In this section I turn to 8 crystals of space group I4/mmm. Their volume per atom and minimum optical phonon frequency, as listed below, come from calculations with EAM that I carried out in LAMMPS. Note that only the mean atomic mass is not calculated here: it is determined by the formula.

\begin{tabular}{lrrr}
\hline
crystal & volume per atom (Å³) & min. optical phonon at Γ (cm⁻¹) & mean atomic mass (u) \\
\hline
Fe2CoNi & 11.37 & 182 & 57 \\
Fe2CoPd & 12.49 & 144 & 69 \\
Al2Pt & 15.74 & 165 & 83 \\
Fe2CoPt & 11.90 & 130 & 91 \\
NiAg3 & 15.85 & 116 & 96 \\
ZrTa2 & 19.39 & 124 & 151 \\
CuAu2 & 15.30 & 77 & 152 \\
Ta4Ag & 18.21 & 82 & 166 \\
\hline
\end{tabular}

A higher minimum optical phonon frequency goes, in most cases, with a lower mean atomic mass. A counterexample: Al2Pt (minimum optical phonon frequency 165 cm⁻¹, mean atomic mass 83 u) and Fe2CoPd (minimum optical phonon frequency 144 cm⁻¹, mean atomic mass 69 u). The minimum optical phonon frequency of Al2Pt is higher, yet its mean atomic mass is higher. The mean minimum optical phonon frequency is 152 cm⁻¹ for the 3 crystals that contain iron and 113 cm⁻¹ for all the others.